**Calculated surface energy and mean nearest-neighbour distance for films that contain tellurium**

For 7 films that contain tellurium we calculated the surface energy and mean nearest-neighbour distance with PET-MAD-S 1.6 in UPET, and the table collects those values.

<table>
<tr><th>crystal</th><th>crystal structure</th><th>film</th><th>surface energy (J/m²)</th><th>mean nearest-neighbour distance (Å)</th></tr>
<tr><td>Ag2Te(010)</td><td>P2_1/c</td><td>6.8 Å</td><td>0.24</td><td>2.735</td></tr>
<tr><td>GeSnTeS(11-20)</td><td>R3m</td><td>8.3 Å</td><td>0.27</td><td>2.604</td></tr>
<tr><td>Ge2BiSbTe5(010)</td><td>Cm</td><td>9.1 Å</td><td>0.22</td><td>2.815</td></tr>
<tr><td>Rh3Te4(001)</td><td>C2/m</td><td>11.8 Å</td><td>1.12</td><td>2.591</td></tr>
<tr><td>Mg2ZnHgTe4(11-20)</td><td>R3m</td><td>11.4 Å</td><td>0.31</td><td>2.716</td></tr>
<tr><td>CdTe(110)</td><td>zinc blende</td><td>6.9 Å</td><td>0.32</td><td>2.789</td></tr>
<tr><td>TaNbTe8(100)</td><td>P422</td><td>6.6 Å</td><td>0.08</td><td>2.819</td></tr>
</table>

A crystal with a larger mean nearest-neighbour distance here usually has a lower surface energy, though it isn't a strict rule. Against the trend, CdTe(110) has a larger mean nearest-neighbour distance than GeSnTeS(11-20), 2.789 Å against 2.604 Å, and a surface energy that is higher, 0.32 J/m² against 0.27 J/m². For mean nearest-neighbour distance, the two ends are TaNbTe8(100) at 2.819 Å and Rh3Te4(001) at 2.591 Å.